# Crystals that contain indium: calculated effective electron mass and minimum direct gap

The effective electron mass and minimum direct gap of 10 crystals that contain indium were determined by WC calculations in FLEUR MaX-R8.1 and are presented below. The crystal structures were relaxed beforehand with PBEsol. The mean atomic mass requires no calculation and is obtained from the chemical formula.

```
crystal,electron mass (mₑ),minimum direct gap (eV),mean atomic mass (u)
ScIn2N3 (P3m1),0.1,0.70,53
GaInCu2O4 (P-3m1),0.5,0.98,47
ScInN2 (P3m1),0.2,1.43,47
Sc4InN5 (I4/m),0.6,1.46,36
Sc2AlInN4 (P2/m),0.5,1.46,36
ScInN2 (I4_1/amd),0.2,1.79,47
GaInO3 (R-3),0.2,1.85,47
Cs2InBiF6 (Fm-3m),0.4,1.90,70
AlInO3 (R3m),0.3,2.44,38
YInO3 (R3c),0.4,2.75,50
```

Of all entries, YInO3 shows the largest minimum direct gap, 2.75 eV, whereas the minimum direct gap of ScIn2N3, 0.70 eV, is the smallest. A comparison of the effective electron mass with the minimum direct gap yields no discernible pattern across this set.